**Table of band gaps for crystals that contain lead**

Calculations with PBEsol in Quantum ESPRESSO 7.5 gave band gaps for 7 crystals that contain lead. The table collects the results. The mean atomic mass is not a calculated result. It follows from the formula.

| crystal | structure | band gap (eV) | mean atomic mass (u) |
|---|---|---|---|
| Ti2Pb3O7 | I4/mmm | 1.447 | 69 |
| SnPbO3 | I4/m | 1.466 | 75 |
| ZnSnPb3S5 | I4mm | 0.277 | 97 |
| Ge3Pb | Cm | 0.000 | 106 |
| ZnPdRuPb | P4mm | 0.000 | 120 |
| Cs2GePbI6 | Fm-3m | 0.740 | 131 |
| CaPb2Sb2 | P-3m1 | 0.000 | 140 |

The table shows a tendency. As the mean atomic mass grows, the band gap mostly falls. The tendency fails for Cs2GePbI6 and Ge3Pb. The mean atomic mass is 131 u for Cs2GePbI6 and 106 u for Ge3Pb. The band gap is 0.740 eV for Cs2GePbI6 and 0.000 eV for Ge3Pb, so that of Cs2GePbI6 is larger.